Point defects in crystals that contain antimony: distance to the site's neighbours and maximum gap near the Fermi level

The distance to the site's neighbours and maximum gap near the Fermi level below were calculated for 10 point defects in crystals that contain antimony with PBEsol, using VASP.

<table>
<tr><th>crystal</th><th>crystal structure</th><th>defect</th><th>mean distance to neighbours (Å)</th><th>max. gap near the Fermi level (eV)</th></tr>
<tr><td>GeSb2Te4</td><td>–</td><td>25% Pb, sheet</td><td>3.1713</td><td>0.5</td></tr>
<tr><td>Sb2Se3</td><td>–</td><td>5.56% As, sheet</td><td>2.7041</td><td>0.6</td></tr>
<tr><td>BiSbTe2Se</td><td>–</td><td>Mg-doped, sheet, cell of 20 atoms</td><td>2.8644</td><td>0.7</td></tr>
<tr><td>Sb2S3</td><td>–</td><td>16.7% I, sheet</td><td>3.3532</td><td>0.4</td></tr>
<tr><td>BiSbSe3</td><td>–</td><td>Zr-doped, sheet, cell of 35 atoms</td><td>2.7129</td><td>0.6</td></tr>
<tr><td>AlIn2Sb3</td><td>Cm</td><td>12.5% Ti</td><td>2.7100</td><td>0.2</td></tr>
<tr><td>BiSbTe3</td><td>–</td><td>Cd-doped, sheet, cell of 20 atoms</td><td>3.0578</td><td>0.9</td></tr>
<tr><td>Al2SbAs</td><td>R3m</td><td>6.25% Si</td><td>2.4234</td><td>0.4</td></tr>
<tr><td>GeSb2Te3Se</td><td>–</td><td>As-doped, sheet, cell of 28 atoms</td><td>2.7226</td><td>0.3</td></tr>
<tr><td>Sb4Te3Se3</td><td>–</td><td>P-doped, sheet, cell of 20 atoms</td><td>2.6211</td><td>0.5</td></tr>
</table>

- Of all entries, Sb2S3 with 16.7% I has the largest distance to the site's neighbours (3.3532 Å) and Al2SbAs with 6.25% Si the smallest distance to the site's neighbours (2.4234 Å).
- In this table, distance to the site's neighbours and maximum gap near the Fermi level show no clear relation.
- Similar distance to the site's neighbours does not mean similar maximum gap near the Fermi level: Zr-doped BiSbSe3 and As-doped GeSb2Te3Se have 2.7129 Å and 2.7226 Å, but 0.6 eV and 0.3 eV.